## Computed Poisson's ratio, Debye temperature and minimum optical phonon frequency for crystals that contain lithium

For this sheet I ran MACE-MPA-0 calculations in MACE 0.3.16 on 9 crystals that contain lithium. The table gives the resulting Poisson's ratio, Debye temperature and minimum optical phonon frequency.

```
crystal    structure  Poisson's ratio  elastic Debye temperature (K)  min. optical phonon at Γ (cm⁻¹)
LiInSi2O6       Pmm2            0.307                            564                              133
LiBS2          I-42d            0.289                            558                              152
Li2ZnSnS4      I-42m            0.286                            303                               93
Li8TiSnO8       Amm2            0.278                            563                              113
Li2ZrNiO4       C2/m            0.264                            508                              124
Li8SiSnO8       Amm2            0.262                            604                              110
BaLi5         P6/mmm            0.248                            222                               77
CaLi2SiO4     P3_121            0.231                            655                               98
LiMgH2        P4/mmm            0.206                            650                             -287
```

In most cases, the crystal with the higher minimum optical phonon frequency also has the higher Poisson's ratio. One counterexample is Li2ZrNiO4 compared with Li2ZnSnS4. Its minimum optical phonon frequency is higher (124 cm⁻¹ versus 93 cm⁻¹), while its Poisson's ratio is lower (0.264 versus 0.286). The minimum optical phonon frequency ranges from -287 cm⁻¹ for LiMgH2 up to 152 cm⁻¹ for LiBS2. I read the negative value among the phonon frequencies as an imaginary frequency. Its presence means the structure is unstable in this form.